Table of surface energy, electron affinity and ionisation energy for films that contain arsenic

Below are 15 films that contain arsenic with their surface energy, electron affinity and ionisation energy, each calculated with PBE using Quantum ESPRESSO.

| crystal | crystal structure | film | surface energy (J/m²) | electron affinity (eV) | ionisation energy (eV) |
|---|---|---|---|---|---|
| NiAs2O6(11-20) | P-31m | 4.9 Å | 0.90 | 6.3 | 6.96 |
| Al3GaAs3P(11-20) | R3m | 10.0 Å | 0.71 | 4.5 | 5.29 |
| GaAlAs2(11-20) | R3m | 6.1 Å | 0.68 | 4.8 | 5.18 |
| Al4SbAs3(010) | Cm | 10.4 Å | 0.62 | 4.4 | 5.15 |
| Al4SbAs2P(11-20) | R3m | 10.2 Å | 0.61 | 4.5 | 5.01 |
| Ga3In2As5(11-20) | R3m | 6.3 Å | 0.50 | 4.5 | 4.97 |
| AlGa2In3As3P3(10-10) | P31m | 12.3 Å | 0.35 | 3.9 | 4.95 |
| CdSiAs2(11-20) | R3m | 8.3 Å | 0.20 | 4.5 | 4.87 |
| GaInSbAs(100) | Pmm2 | 10.9 Å | 0.38 | 4.1 | 4.55 |
| Ga4InSb2As3(010) | Imm2 | 8.5 Å | 0.46 | 4.1 | 4.51 |
| Ga2AsP(100) | C2/m | 19.7 Å | 0.92 | 4.4 | 4.49 |
| AlGa2As2N(010) | Imm2 | 3.8 Å | 0.37 | 3.8 | 4.49 |
| Li3As(11-20) | P6/mmm | 4.5 Å | 0.42 | 2.3 | 3.40 |
| Na2PdAs2(100) | Cmcm | 12.0 Å | 0.29 | 3.0 | 3.12 |
| K4BeAsP(11-20) | R3m | 8.5 Å | 0.32 | 2.5 | 2.72 |

The electron affinity tends to be larger where the ionisation energy is higher. AlGa2In3As3P3(10-10) runs against this: its ionisation energy is higher than that of Ga2AsP(100) (4.95 eV against 4.49 eV), but its electron affinity is smaller (3.9 eV against 4.4 eV). The tendency also fails for Al4SbAs3(010) and CdSiAs2(11-20). Although the ionisation energy of Al4SbAs3(010) is higher (5.15 eV against 4.87 eV), its electron affinity is smaller (4.4 eV against 4.5 eV for CdSiAs2(11-20)).